Films that contain germanium, calculated ionisation energy, band gap and electron affinity

This table holds calculated ionisation energy, band gap and electron affinity for 17 films that contain germanium. The method was HSE06@PBE, and the program was GPAW. Geometry relaxation was done separately, using LDA.

| crystal | crystal structure | film | ionisation energy (eV) | band gap (eV) | electron affinity (eV) |
|---|---|---|---|---|---|
| Ge2SiN4(010) | P2_1/m | 7.5 Å | 6.7 | 2.2 | 4.489 |
| SiGeSnN4(010) | P2_1/m | 4.7 Å | 6.5 | 1.1 | 5.457 |
| MgGeN2(100) | Pna2_1 | 13.7 Å | 5.7 | 2.8 | 2.953 |
| MgGeO3(11-20) | R-3 | 9.8 Å | 8.3 | 4.5 | 3.778 |
| Zn2GeS4(101) | I-42m | 9.3 Å | 7.0 | 3.8 | 3.182 |
| Ge5Te4S(010) | Cm | 8.1 Å | 4.8 | 1.0 | 3.780 |
| Si2Ge3Sn(010) | Imm2 | 12.0 Å, H-capped | 4.5 | 1.2 | 3.271 |
| GeSnTe2(010) | Cm | 8.5 Å | 4.6 | 0.8 | 3.800 |
| SiGe4(100) | C2/m | 5.7 Å, H-capped | 5.4 | 2.4 | 2.981 |
| SiGe(001) | Pmma | 22.0 Å, H-capped | 4.8 | 1.2 | 3.557 |
| GeSnS2(010) | Cm | 7.7 Å | 4.9 | 1.2 | 3.662 |
| Cs2GeCl6(111) | Fm-3m | 22.8 Å | 7.5 | 3.4 | 4.052 |
| SiGe3(10-10) | P6_3mc | 10.2 Å, H-capped | 4.8 | 1.5 | 3.294 |
| GeO2(101) | rutile | 7.2 Å | 8.8 | 2.8 | 5.973 |
| SiGeN2O(100) | P2_1 | 9.5 Å | 7.7 | 4.6 | 3.120 |
| Ge3N4(0001) | P6_3/m | 7.7 Å | 6.8 | 2.0 | 4.741 |
| ZnGeN2(100) | Pna2_1 | 10.8 Å | 6.4 | 2.4 | 4.009 |

Of all entries, SiGeN2O(100) shows the largest band gap, 4.6 eV. At the other end is GeSnTe2(010), with 0.8 eV. In most cases, where the band gap is larger, the ionisation energy is higher. Not all pairs follow the trend. MgGeN2(100) has a larger band gap than Ge3N4(0001) (2.8 eV vs. 2.0 eV). Its ionisation energy is lower, though: 5.7 eV vs. 6.8 eV.